The table lists shear modulus and mean nearest-neighbour distance for 10 crystals of space group P-4m2, all calculated with LDA in SIESTA.

```
crystal,shear modulus (GPa),mean nearest-neighbour distance (Å)
SiC3,272.4,1.683
GePbC2,94.1,2.075
SnPbC2,73.1,2.209
HfTaC2,69.5,2.080
Ga2SbAs,36.3,2.516
Al2SbAs,35.1,2.523
ZnCuS2,23.3,2.246
In2BiSb,17.9,2.836
Cd2SeS,16.5,2.535
Cu2BrCl,10.3,2.303
```

Range of mean nearest-neighbour distance: from 1.683 Å for SiC3 up to 2.836 Å for In2BiSb. On the whole, crystals with a higher shear modulus have a smaller mean nearest-neighbour distance, though not without exception. Compare Ga2SbAs with ZnCuS2: Ga2SbAs has the higher shear modulus (36.3 GPa against 23.3 GPa) but the larger mean nearest-neighbour distance (2.516 Å against 2.246 Å). The same happens with Al2SbAs against Cu2BrCl. Al2SbAs shows the higher shear modulus, 35.1 GPa to 10.3 GPa, while its mean nearest-neighbour distance of 2.523 Å is larger than the 2.303 Å of Cu2BrCl.